### Minimum optical phonon frequency, maximum zone-centre phonon frequency without LO shift and density for a set of crystals of space group F-43m

Below are minimum optical phonon frequency, maximum zone-centre phonon frequency without LO shift and density of 7 crystals of space group F-43m. They come from SevenNet-l3i5 calculations run in SevenNet.

| crystal | min. optical phonon at Γ (cm⁻¹) | max. phonon at Γ, no LO shift (cm⁻¹) | density (g/cm³) |
|---|---|---|---|
| CsLiCrO4 | −78 | 893 | 2.968 |
| SrCaCrBiSe6 | −138 | 226 | 5.030 |
| BaZrNbSnO6 | −63 | 745 | 6.112 |
| Li2GaIr | 181 | 420 | 8.465 |
| MnCoNiGe | 84 | 206 | 8.537 |
| Fe2CoSn | 148 | 203 | 8.863 |
| TiAlWMo | 135 | 315 | 9.386 |

On the whole, the minimum optical phonon frequency follows the density upward. One exception involves TiAlWMo and Li2GaIr. Of the two, TiAlWMo has the higher density, 9.386 g/cm³ to 8.465 g/cm³. Its minimum optical phonon frequency, at 135 cm⁻¹, is lower than the 181 cm⁻¹ of Li2GaIr.

Some entries in the phonon table are negative. These are imaginary frequencies, listed with a minus sign. They show that the structure is unstable as given.